Calculations with BLYP in SIESTA 5.4.2 supply the Young's modulus and maximum zone-centre phonon frequency without LO shift of 10 crystals of three elements, which the following table sets side by side.

```
crystal         structure  Young's modulus (GPa)  max. phonon at Γ, no LO shift (cm⁻¹)
B3PN2                Imm2                 527.26                                   982
HfWO4              P4/mmm                 281.52                                   615
ZrRuC               P-62m                 262.85                                   366
PbTiO3   cubic perovskite                 226.12                                   453
CaZrP2               R-3m                 124.98                                   316
Mg3ZnN              Pm-3m                 124.38                                   486
Al4AsP3               R3m                 115.14                                   438
CaZrSb2              R-3m                  72.03                                   172
TiSiO4              F-43m                  70.12                                  1037
Li4CdP2              R-3m                  45.27                                   405
```

No crystal here has a Young's modulus above that of B3PN2, 527.26 GPa, and none falls below that of Li4CdP2, 45.27 GPa. This set of crystals reveals no clear connection between the maximum zone-centre phonon frequency without LO shift and the Young's modulus.